GPAW 26.7.0 calculations with PBEsol give the defect formation energy and maximum shift of a host atom of the 14 point defects in crystals that contain tin listed here.

```
crystal      crystal structure                                                       defect  defect formation energy (eV)  max. shift of a host atom (Å)
SnPb3Te4                 Pm-3m                          Pb-on-Sn antisite, cell of 32 atoms                         -0.20                          0.038
Si4Ge3Sn                  P3m1           Ge-on-Si antisite (next to 4 Ge), cell of 32 atoms                         -0.07                          0.046
SiGe2Sn                     Pm                            Li interstitial, cell of 25 atoms                         -0.14                          0.081
SnSeS                        –                   Se-on-Sn antisite, sheet, cell of 36 atoms                          1.71                          0.122
Ge3Sn3TeSe5               P3m1            Ge-on-Sn antisite (site 2 of 3), cell of 36 atoms                          0.36                          0.130
Si5Ge5Sn4                   Cm            Sn-on-Ge antisite (site 3 of 5), cell of 28 atoms                          0.08                          0.157
SnBiSbTe4                    –  Te vacancy (next to 3 Sb and 3 Sn), sheet, cell of 27 atoms                          1.97                          0.303
GeSnO4                  Pmn2_1                                 Ge vacancy, cell of 23 atoms                         11.77                          0.315
Ge4Sn                     Imm2                                 Sn vacancy, cell of 29 atoms                          2.44                          0.603
Si5Sn2C                   Cmm2                   Si vacancy (site 2 of 3), cell of 31 atoms                          0.86                          0.610
Si4Ge5Sn3                 P3m1                   Ge vacancy (site 5 of 5), cell of 35 atoms                          0.56                          0.739
Cu2ZnSnS4                  I-4                            Sn interstitial, cell of 33 atoms                          2.35                          1.894
Si2Ge5Sn                  P3m1         Ge vacancy (next to 3 Si and 1 Sn), cell of 31 atoms                          1.33                          2.188
Si2GeSn                   Pmm2                            Sn interstitial, cell of 33 atoms                          3.07                          2.323
```

The defect formation energy ranges from -0.20 eV for the Pb-on-Sn antisite in SnPb3Te4 to 11.77 eV for the Ge vacancy in GeSnO4. A larger maximum shift of a host atom tends to go with a higher defect formation energy. One departure: the Ge vacancy in Si2Ge5Sn exceeds the Ge vacancy in GeSnO4 in maximum shift of a host atom (2.188 Å against 0.315 Å), while its defect formation energy of 1.33 eV is lower than the 11.77 eV of the Ge vacancy in GeSnO4. Defect energies are for neutral defects, with atoms exchanged with the pure elements.